# Volume per atom and density of crystals that contain indium

Calculations with LDA, carried out in SIESTA 5.4.2, yielded the volume per atom and density of the 15 crystals that contain indium shown in the table. Unlike the other columns, the mean atomic mass is derived directly from the formula rather than calculated.

```
crystal         structure  volume per atom (Å³)  density (g/cm³)  mean atomic mass (u)
InTe                P-6m2                  34.0             5.92                   121
In2SbAs             P-4m2                  30.8             5.74                   107
In2Te3              P-3m1                  29.7             6.85                   122
Al2In3Sb3As2         Imm2                  29.3             5.17                    91
In8TeSe4S3           P3m1                  28.1             5.38                    91
In2Ge2Te5           P-3m1                  28.1             6.66                   113
GaInSe2              P3m1                  26.1             5.45                    86
Al5In2Sb2As5          R3m                  25.5             4.57                    70
Al2Ga2In4Se5S3         Pm                  25.0             4.75                    71
AlIn4P5               R3m                  24.1             4.42                    64
GaInAsP                Pm                  23.8             5.06                    73
Ga4In4As3P5            Cm                  23.4             4.96                    70
Ga2In2AsP3           Pmm2                  23.0             4.85                    67
InAlN2             Pmn2_1                  12.5             5.64                    42
InN             rock salt                  12.4             8.63                    64
```

- In most cases, the volume per atom is larger where the mean atomic mass is higher.
- One departure is seen for GaInAsP, whose mean atomic mass of 73 u is higher than the 70 u of Al5In2Sb2As5, while its volume per atom of 23.8 Å³ is smaller than the 25.5 Å³ of Al5In2Sb2As5.
- A similar exception is presented by Ga4In4As3P5 in comparison with AlIn4P5. Although a higher mean atomic mass is computed for Ga4In4As3P5 (70 u, against 64 u for AlIn4P5), a volume per atom of 23.4 Å³ is obtained, which is smaller than the value of 24.1 Å³ for AlIn4P5.
- The mean volume per atom is 30.0 Å³ among the 4 crystals that contain tellurium and 23.3 Å³ among the others.